### Maximum gap near the Fermi level and defect formation energy of cadmium vacancies

Below are the maximum gap near the Fermi level and defect formation energy of 15 cadmium vacancies. Each value was computed with r2SCAN in VASP 6.6.1.

```
crystal,crystal structure,defect,max. gap near the Fermi level (eV),defect formation energy (eV)
CdCu2SnTe4,I-42m,"Cd vacancy, cell of 31 atoms",0.2,1.679
CdHg2Te2Se,P3m1,"Cd vacancy, cell of 23 atoms",0.3,2.635
ZnCd2SeS2,I-4m2,"Cd vacancy, cell of 29 atoms",1.3,3.481
MgCd2S3,P3m1,"Cd vacancy (site 1 of 2), cell of 23 atoms",1.8,4.590
MgCdS2,P3m1,"Cd vacancy, cell of 35 atoms",2.4,4.738
In2CdO4,spinel,"Cd vacancy, cell of 27 atoms",1.0,6.162
MgCd3Se2S2,Cmm2,"Cd vacancy (site 2 of 2), cell of 31 atoms",1.6,4.313
Cd2TeSe,R3m,"Cd vacancy (next to 3 Se and 1 Te), cell of 27 atoms",1.1,3.226
Zn2Cd5Se6S,R3m,"Cd vacancy (site 5 of 5), cell of 41 atoms",1.0,3.660
Na2SrCdSb2,Pmc2_1,"Cd vacancy, cell of 23 atoms",0.7,1.974
NaCdSb,Pnma,"Cd vacancy, cell of 23 atoms",0.5,1.326
CaCdSi2O6,C2/c,"Cd vacancy, cell of 39 atoms",4.4,6.292
RbCdF3,cubic perovskite,"Cd vacancy, cell of 39 atoms",4.1,7.816
CdCu2GeSe4,I-42m,"Cd vacancy, cell of 31 atoms",0.4,1.887
Ga2CdO4,spinel,"Cd vacancy, cell of 27 atoms",1.5,5.760
```

In most of the table, where the maximum gap near the Fermi level is larger, the defect formation energy is higher as well. The Cd vacancy in MgCd3Se2S2 and the Cd vacancy in In2CdO4 run against this tendency. Although the maximum gap near the Fermi level of the Cd vacancy in MgCd3Se2S2 is larger, 1.6 eV as against 1.0 eV, its defect formation energy (4.313 eV) is lower than that of the Cd vacancy in In2CdO4 (6.162 eV). The defects are neutral, and their energies refer to atoms exchanged with the pure elements.